We calculated the elastic constant C33, estimated Vickers hardness, Debye temperature and mean nearest-neighbour distance for 17 crystals of space group R3m using PET-OMat-S in UPET, and the results are gathered in the table.

| crystal | C33 (GPa) | estimated Vickers hardness (GPa) | elastic Debye temperature (K) | mean nearest-neighbour distance (Å) |
|---|---|---|---|---|
| Ge2SnN4 | 394.2 | 18 | 627 | 2.0019 |
| Si9Sn | 168.8 | 8 | 505 | 2.3827 |
| Si7Ge3 | 169.5 | 9 | 497 | 2.3867 |
| Ga3In4N7 | 284.1 | 10 | 445 | 2.0486 |
| Si7Sn3 | 134.5 | 6 | 375 | 2.4620 |
| Ge3C | 181.4 | 7 | 371 | 2.1394 |
| AlGa6As4N3 | 181.7 | 6 | 347 | 2.1821 |
| AlIn4P5 | 125.0 | 5 | 318 | 2.5129 |
| Ga5Sb2As2P | 113.4 | 5 | 289 | 2.5026 |
| AlGa6Sb3As4 | 109.3 | 5 | 282 | 2.5429 |
| Ga4B3Sb7 | 128.2 | 5 | 279 | 2.4462 |
| In7As5P2 | 100.1 | 4 | 250 | 2.6359 |
| GaIn3SbAs3 | 93.2 | 4 | 236 | 2.6341 |
| Ga2In2SbAs3 | 96.5 | 4 | 232 | 2.5837 |
| InAlSb2 | 81.5 | 3 | 219 | 2.7402 |
| AlGaIn2Sb4 | 79.2 | 3 | 211 | 2.7404 |
| Ga4In3Sb7 | 78.6 | 3 | 207 | 2.7379 |

As a rough rule in this set, the higher the estimated Vickers hardness, the higher the Debye temperature, with some pairs breaking the pattern. Ga3In4N7 runs against this trend. Its estimated Vickers hardness is higher than that of Si9Sn (10 GPa against 8 GPa), yet its Debye temperature is lower (445 K against 505 K). A mean Debye temperature of 502 K is found for the 3 crystals that contain tin, against 299 K for the remaining ones.